## Crystals of space group R-3m that contain fluorine: mean nearest-neighbour distance and density

The table below lists the mean nearest-neighbour distance and density of 7 crystals of space group R-3m that contain fluorine, as calculated with PET-MAD-S 1.6 in UPET. The mean atomic mass is given for reference. It is determined by the formula rather than by the calculations.

```
crystal     mean nearest-neighbour distance (Å)  density (g/cm³)  mean atomic mass (u)
Ca2PF                                     2.755            2.604                  32.5
Ca2NF                                     2.439            3.039                  28.3
Ca2AsF                                    2.790            3.339                  43.5
LiAgSb2F12                                1.939            3.540                  36.6
Ca2SbF                                    2.916            3.689                  55.2
NaYF4                                     2.257            3.766                  31.3
CsRbF2                                    2.878            4.320                  64.1
```

Among these crystals, Ca2SbF has the largest mean nearest-neighbour distance and LiAgSb2F12 the smallest. On the whole, crystals with a higher mean atomic mass also have a larger mean nearest-neighbour distance. Consider, as a counterexample, LiAgSb2F12 and Ca2NF. The mean atomic mass is 36.6 u for LiAgSb2F12 and 28.3 u for Ca2NF, whereas the mean nearest-neighbour distance is 1.939 Å and 2.439 Å, so the mean nearest-neighbour distance of LiAgSb2F12 is smaller despite its higher mean atomic mass. Consider the series Ca2NF 2.439 Å, Ca2PF 2.755 Å, Ca2AsF 2.790 Å, Ca2SbF 2.916 Å. Only one element is exchanged, moving down a group, and the mean nearest-neighbour distance increases with every step.